**Table of calculated mean nearest-neighbour distance, formation energy and density of states near the Fermi level for crystals of space group R-3m that contain boron**

The table below lists the mean nearest-neighbour distance, formation energy and density of states near the Fermi level of 9 crystals of space group R-3m that contain boron, calculated with r2SCAN in the unnamed plane-wave code.

```json
[
  {"crystal": "InBP2", "mean nearest-neighbour distance (Å)": 2.38, "formation energy (eV/atom)": 0.4766, "DOS within 0.2 eV of the Fermi level (states/eV per atom)": 0.36},
  {"crystal": "Ta2BP", "mean nearest-neighbour distance (Å)": 2.35, "formation energy (eV/atom)": -0.7107, "DOS within 0.2 eV of the Fermi level (states/eV per atom)": 0.36},
  {"crystal": "HfNbB2", "mean nearest-neighbour distance (Å)": 2.34, "formation energy (eV/atom)": -0.6080, "DOS within 0.2 eV of the Fermi level (states/eV per atom)": 0.35},
  {"crystal": "Mg2Ni3B", "mean nearest-neighbour distance (Å)": 2.31, "formation energy (eV/atom)": -0.1892, "DOS within 0.2 eV of the Fermi level (states/eV per atom)": 0.44},
  {"crystal": "Al2CuB6", "mean nearest-neighbour distance (Å)": 1.94, "formation energy (eV/atom)": 0.0455, "DOS within 0.2 eV of the Fermi level (states/eV per atom)": 0.15},
  {"crystal": "Al2CoB6", "mean nearest-neighbour distance (Å)": 1.93, "formation energy (eV/atom)": -0.0441, "DOS within 0.2 eV of the Fermi level (states/eV per atom)": 0.20},
  {"crystal": "Al2NiB6", "mean nearest-neighbour distance (Å)": 1.91, "formation energy (eV/atom)": -0.0037, "DOS within 0.2 eV of the Fermi level (states/eV per atom)": 0.26},
  {"crystal": "SnB3", "mean nearest-neighbour distance (Å)": 1.90, "formation energy (eV/atom)": 0.5558, "DOS within 0.2 eV of the Fermi level (states/eV per atom)": 0.23},
  {"crystal": "WB3", "mean nearest-neighbour distance (Å)": 1.87, "formation energy (eV/atom)": -0.3126, "DOS within 0.2 eV of the Fermi level (states/eV per atom)": 0.09}
]
```

No crystal in the table exceeds the formation energy of SnB3, which is 0.5558 eV/atom, and none falls below that of Ta2BP, which is -0.7107 eV/atom. For the crystals listed, the formation energy gives no reliable indication of the mean nearest-neighbour distance.